Electron affinity and ionisation energy of films with (010) faces that contain tellurium

This table lists electron affinity and ionisation energy for 16 films with (010) faces that contain tellurium, all calculated with r2SCAN in VASP.

| crystal | crystal structure | film | electron affinity (eV) | ionisation energy (eV) |
|---|---|---|---|---|
| CrIn2TeO8(010) | Cmmm | 10.3 Å | 6.7 | 6.72 |
| Cu2SnTe3(010) | Imm2 | 6.4 Å | 4.7 | 4.78 |
| Ag4TeSe(010) | Pc | 8.7 Å | 4.2 | 4.99 |
| Sc2GeTe3Se(010) | Imm2 | 5.8 Å | 4.1 | 4.77 |
| Cd2Hg3Te3Se2(010) | Cm | 6.9 Å | 4.1 | 5.38 |
| GeSnTe2(010) | Cm | 8.6 Å | 4.0 | 4.86 |
| ZnCd2Te2Se(010) | Imm2 | 6.6 Å | 3.9 | 5.40 |
| Sn3Te2Se(010) | C2/m | 13.1 Å | 3.9 | 4.57 |
| Sc2Ge2Te4Se(010) | Cm | 8.6 Å | 3.9 | 5.01 |
| GeSnSb2Te5(010) | Cm | 6.2 Å | 3.7 | 4.64 |
| Zn5Te4Se(010) | Cm | 6.4 Å | 3.6 | 5.54 |
| ZnCdTe2(010) | Cm | 11.1 Å | 3.6 | 5.47 |
| MgCd2Te2Se(010) | Cm | 6.7 Å | 3.5 | 5.81 |
| Zn5TeSeS3(010) | Imm2 | 7.9 Å | 3.4 | 5.38 |
| Mg2Zn2CdTe5(010) | Imm2 | 4.4 Å | 3.3 | 5.79 |
| Pb4Te2SeS(010) | C2/m | 4.4 Å | 3.2 | 4.93 |

Between electron affinity and ionisation energy there's no clear relation in this table. The range of electron affinity runs from 3.2 eV for Pb4Te2SeS(010) up to 6.7 eV for CrIn2TeO8(010).